**Computed mean nearest-neighbour distance and formation energy of selected crystals of space group Pmn2_1**

The following table summarises mean nearest-neighbour distance and formation energy for 16 crystals of space group Pmn2_1. The values were computed in Quantum ESPRESSO at the PBEsol level. Mean atomic masses were determined from the formulae and are not outputs of the calculations.

```
crystal	mean nearest-neighbour distance (Å)	mean atomic mass (u)	formation energy (eV/atom)
GaInP2	2.3954	61.62	-0.274
Ga2PN	2.0553	46.11	-0.301
AlInAs2	2.4937	72.91	-0.306
NiRuSiGe	2.3586	65.12	-0.492
Mn2AsP	2.2853	53.94	-0.510
FeCo2WP2	2.2167	69.92	-0.552
TiSiN	1.9130	29.99	-0.646
TiPtSi2	2.5403	74.78	-0.651
NiIrSi2	2.3446	76.77	-0.677
Hf2GaSi	2.5859	113.70	-0.751
VMnP2	2.3004	41.96	-0.787
TiWN	2.0580	81.90	-0.994
Cs4PF	3.0062	96.94	-1.001
NbMoO4	1.9773	42.14	-2.286
TiSnO4	1.9883	38.43	-2.418
ZrTiO4	1.8845	33.85	-3.199
```

Of the crystals listed, Cs4PF has the largest mean nearest-neighbour distance, at 3.0062 Å, and ZrTiO4 the smallest, at 1.8845 Å. A general tendency is seen: as the mean nearest-neighbour distance becomes larger, the mean atomic mass mostly becomes higher too. The tendency does not hold for GaInP2 compared with TiWN. With mean nearest-neighbour distance values of 2.3954 Å and 2.0580 Å, their mean atomic masses are 61.62 u and 81.90 u, so the mean atomic mass of GaInP2 is lower. For NiIrSi2 (2.3446 Å) and VMnP2 (2.3004 Å), the mean nearest-neighbour distance is nearly the same, whereas the mean atomic mass is 76.77 u for the former and 41.96 u for the latter.